The table below gives the density, band gap and mean nearest-neighbour distance of 11 crystals of space group Fmm2 that contain nitrogen, calculated with PBEsol in VASP.

```
crystal       density (g/cm³)  band gap (eV)  mean nearest-neighbour distance (Å)
Rb2Ti2Ag2PN3             4.53           0.45                               2.2612
Al2Ga2AsN3               4.86           0.55                               1.9885
K2Zr2Au2PN3              5.08           0.42                               2.1970
Rb2Ti2Au2PN3             5.17           0.85                               2.1449
Rb2Zr2Au2PN3             5.46           0.56                               2.2230
Cs2Zr2Au2PN3             5.79           0.71                               2.2526
GaIn3As2N2               6.20           0.00                               2.1979
Ga2In2AsN3               6.40           0.00                               2.0848
TaV7N8                   7.76           0.00                               2.0440
TaNb3N4                 10.05           0.00                               2.2106
Ta2W2C3N                15.21           0.00                               2.1951
```

There is a general tendency for a higher density to be accompanied by a smaller band gap. One departure from the tendency involves Rb2Ti2Au2PN3 and Rb2Ti2Ag2PN3. Although Rb2Ti2Au2PN3 has the higher density of the two, at 5.17 g/cm³ against 4.53 g/cm³, its band gap of 0.85 eV is larger than the 0.45 eV of Rb2Ti2Ag2PN3. The series K2Zr2Au2PN3 0.42 eV, Rb2Zr2Au2PN3 0.56 eV, Cs2Zr2Au2PN3 0.71 eV, in which one element moves down its group, shows a band gap that rises at every step. Of the crystals listed, 5 contain phosphorus. Their mean band gap is 0.60 eV, compared with 0.09 eV for the others. A nearly identical density need not mean a similar band gap, as K2Zr2Au2PN3 (5.08 g/cm³, 0.42 eV) and Rb2Ti2Au2PN3 (5.17 g/cm³, 0.85 eV) show.